**Films with (001) faces: computed mean nearest-neighbour distance and surface energy**

I calculated the mean nearest-neighbour distance and surface energy of 11 films with (001) faces with PET-OMAD-S in UPET. The results are in the table.

```
crystal,crystal structure,film,mean nearest-neighbour distance (Å),surface energy (J/m²)
PtP2(001),Pa-3,11.4 Å,2.2427,1.55
V2Cl(001),C222,23.0 Å,2.3535,3.97
Pt2SiGe(001),P2_1/c,7.3 Å,2.3922,1.48
TiSi(001),Pnma,7.4 Å,2.4478,2.49
ZnBi(001),Pbca,4.1 Å,2.5730,0.29
HfSe2(001),P2_1/c,13.2 Å,2.5808,0.69
Nb(001),bcc,19.6 Å,2.7963,2.43
MgAg2(001),Cmcm,7.1 Å,2.8291,0.89
Au(001),fcc,8.2 Å,2.8589,1.21
Te(001),Pm-3m,12.8 Å,3.0823,0.13
CsI3(001),Pnma,10.1 Å,3.1153,0.08
```

Of the crystals in the table, V2Cl(001) has the highest surface energy, 3.97 J/m², and CsI3(001) the lowest surface energy, 0.08 J/m². On the whole, the surface energy is lower where the mean nearest-neighbour distance is larger. Au(001) and ZnBi(001) go against this. The mean nearest-neighbour distance of Au(001) is larger (2.8589 Å against 2.5730 Å), but its surface energy is higher (1.21 J/m² against 0.29 J/m²).